The table below lists the density, band gap and volume per atom of 8 crystals of space group R3m, calculated with WC in GPAW. From the formula alone follows the mean atomic mass, so this column is not a calculated result.

| crystal | density (g/cm³) | band gap (eV) | mean atomic mass (u) | volume per atom (Å³) |
|---|---|---|---|---|
| NaSeCN | 2.443 | 3.169 | 32.0 | 21.74 |
| GaAlAs2 | 4.453 | 0.781 | 61.6 | 22.99 |
| GaInP2 | 4.469 | 0.626 | 61.6 | 22.90 |
| AgGaS2 | 5.355 | 0.578 | 60.4 | 18.74 |
| GaInAs2 | 5.436 | 0.000 | 83.6 | 25.54 |
| BaSrTi2O6 | 5.607 | 2.065 | 41.7 | 12.34 |
| GaInSb2 | 5.660 | 0.000 | 107.0 | 31.40 |
| B2SbAs | 5.774 | 0.624 | 54.6 | 15.70 |

Crystals with a higher mean atomic mass mostly have a smaller band gap. This does not hold for GaAlAs2 and B2SbAs. The mean atomic mass of GaAlAs2 is higher (61.6 u against 54.6 u), while its band gap is larger (0.781 eV against 0.624 eV). Split by whether they contain gallium, the crystals give mean values of band gap of 0.397 eV for the 5 that do and 1.953 eV for those that do not.